For 12 crystals that contain gold, the mean nearest-neighbour distance and formation energy were computed with CP2K 2026.2 using optB88-vdW. The values are collected in the table below. Only the mean atomic mass is independent of the calculations. It is obtained from the formula of each crystal.

| crystal | mean nearest-neighbour distance (Å) | formation energy (eV/atom) | mean atomic mass (u) |
|---|---|---|---|
| KAuCl4 (P2_1/c) | 2.47 | -1.16 | 62.98 |
| HfAu2 (I4/mmm) | 2.91 | -0.64 | 190.81 |
| NaAuTe (P6_3/mmc) | 2.98 | -0.51 | 115.85 |
| GaInAu2S4 (I-4) | 2.41 | -0.43 | 88.34 |
| GaAuPd2Sn (P3m1) | 2.65 | -0.22 | 119.65 |
| AgAuPd2Sn (P3m1) | 2.73 | -0.10 | 127.28 |
| AlAuTe2 (P-3m1) | 2.93 | -0.09 | 119.79 |
| Au3AsSeS2 (Cm) | 2.39 | -0.01 | 115.56 |
| TaAu2 (I4/mmm) | 2.85 | -0.01 | 191.63 |
| AuPdSi2 (Cmcm) | 2.54 | 0.04 | 89.89 |
| Au2PbSb2 (Cmcm) | 2.69 | 0.24 | 168.93 |
| AuSi4 (Ccce) | 2.47 | 0.39 | 61.86 |

Crystals with a higher mean atomic mass tend to have a larger mean nearest-neighbour distance as well. A comparison of Au2PbSb2 with NaAuTe runs the other way. With 168.93 u against 115.85 u, the mean atomic mass of Au2PbSb2 is higher, while its mean nearest-neighbour distance, 2.69 Å against 2.98 Å, is smaller.

Another departure concerns Au3AsSeS2, whose mean atomic mass of 115.56 u is higher than the 62.98 u of KAuCl4. Even so, the mean nearest-neighbour distance of Au3AsSeS2 (2.39 Å) is smaller than that of KAuCl4 (2.47 Å). The mean nearest-neighbour distance ranges from 2.39 Å for Au3AsSeS2 to 2.98 Å for NaAuTe.